## The volume per atom and density of crystals that contain hafnium

Calculations with MACE-MPA-0+D3(BJ) in MACE provide the volume per atom and density of 11 crystals that contain hafnium, which are set out in the table below. The column of mean atomic masses stands apart from the rest, as these values follow from the formula rather than from the calculations.

| crystal | structure | volume per atom (Å³) | density (g/cm³) | mean atomic mass (u) |
|---|---|---|---|---|
| HfO2 | fluorite | 10.72 | 10.870 | 70.2 |
| Hf2SnO6 | P-3m1 | 10.82 | 9.750 | 63.5 |
| Hf3N4 | I-43d | 14.74 | 9.518 | 84.5 |
| ZrHfO4 | P2_1 | 11.83 | 7.805 | 55.6 |
| Hf3TiSe7S | Cm | 22.75 | 7.107 | 97.3 |
| Li2HfO3 | C2/c | 9.76 | 6.816 | 40.1 |
| Hf2TiSe3S3 | Cm | 21.71 | 6.270 | 82.0 |
| HfTiBr2N2 | Pmm2 | 19.33 | 5.929 | 69.0 |
| HfSi2N4 | Pm | 12.15 | 5.676 | 41.5 |
| HfTiSn3Se5S5 | P3m1 | 22.87 | 5.508 | 75.8 |
| Mg4HfTiO8 | P222_1 | 11.29 | 4.743 | 32.3 |

Within this set, HfTiSn3Se5S5 has the largest volume per atom, at 22.87 Å³, whereas Li2HfO3 has the smallest volume per atom, at 9.76 Å³. There is a general tendency for the volume per atom to increase along with the mean atomic mass: a higher mean atomic mass usually goes together with a larger volume per atom. An exception can be seen in HfO2 compared with HfSi2N4, since HfO2 has a higher mean atomic mass (70.2 u as opposed to 41.5 u) but a smaller volume per atom (10.72 Å³ as opposed to 12.15 Å³). Another case runs against the trend. Although the mean atomic mass of Hf3N4 is higher than that of HfTiSn3Se5S5 (84.5 u versus 75.8 u), the volume per atom of Hf3N4 is smaller, at 14.74 Å³ compared with 22.87 Å³. HfO2 and HfTiBr2N2 have nearly the same mean atomic mass, 70.2 u and 69.0 u, yet their values of volume per atom differ clearly, at 10.72 Å³ and 19.33 Å³.

The calculations do not indicate whether every crystal listed here can be made, and some of them are so far known only on paper.